## Table of Young's modulus, longitudinal speed of sound and formation energy for crystals of two elements

We calculate the Young's modulus, longitudinal speed of sound and formation energy of 11 crystals of two elements. We use SevenNet-l3i5+D3(BJ) and run the calculations in SevenNet. The table below shows the results.

\begin{tabular}{lrrrr}
\hline
crystal & structure & Young's modulus (GPa) & longitudinal speed of sound (km/s) & formation energy (eV/atom) \\
\hline
CdS & wurtzite & 35.4 & 3.98 & -0.68 \\
Sc2Te3 & R-3m & 42.8 & 3.03 & -1.21 \\
InAs & zinc blende & 54.1 & 3.85 & -0.17 \\
SrSe & rock salt & 58.4 & 4.08 & -2.12 \\
SrS & rock salt & 72.3 & 4.95 & -2.31 \\
ZnS & P6\_3mc & 77.6 & 5.27 & -0.88 \\
SrO & rock salt & 141.1 & 5.70 & -2.87 \\
ZnO & rock salt & 176.6 & 6.28 & -1.35 \\
HfO2 & Pca2\_1 & 279.1 & 5.87 & -3.61 \\
HfO2 & fluorite & 293.8 & 6.14 & -3.56 \\
SiC & zinc blende & 312.5 & 10.75 & -0.32 \\
\hline
\end{tabular}

Crystals with a higher longitudinal speed of sound mostly have a higher Young's modulus as well. An exception is CdS against Sc2Te3. Its longitudinal speed of sound is higher (3.98 km/s against 3.03 km/s), yet its Young's modulus is lower (35.4 GPa against 42.8 GPa). The longitudinal speed of sound ranges from 3.03 km/s for Sc2Te3 to 10.75 km/s for SiC.